Below are the band gap and bulk modulus of 11 crystals that contain tellurium. They were calculated, not measured. The method was PBE, and the program was GPAW. The mean atomic mass depends only on the formula. It is not an output of the calculations.

| crystal | band gap (eV) | mean atomic mass (u) | bulk modulus (GPa) |
|---|---|---|---|
| Hg3Te2S (I-4m2) | 0.000 | 148 | 38 |
| Pb2TeS (P4/mmm) | 0.000 | 144 | 44 |
| HgCdTe2 (P-4m2) | 0.000 | 142 | 35 |
| Hg4TeSe2S (P3m1) | 0.000 | 140 | 41 |
| InTe (Pnnm) | 0.324 | 121 | 19 |
| CsKTe3 (Cmc2_1) | 0.441 | 111 | 11 |
| AlGaAg2Te4 (I-4) | 0.580 | 103 | 42 |
| Rb2Te (antifluorite) | 1.898 | 100 | 11 |
| Mg2HgTe2Se (I-4m2) | 0.792 | 97 | 37 |
| Zn2Cd2Te2SeS (Pmm2) | 0.493 | 90 | 46 |
| Si2TeS3 (C2) | 2.154 | 47 | 22 |

Where the mean atomic mass is higher, the band gap is mostly smaller. Rb2Te does not fit this pattern when set beside Zn2Cd2Te2SeS. Its mean atomic mass is higher, 100 u against 90 u. Its band gap is larger, 1.898 eV against 0.493 eV. PBE usually gives band gaps below the measured values.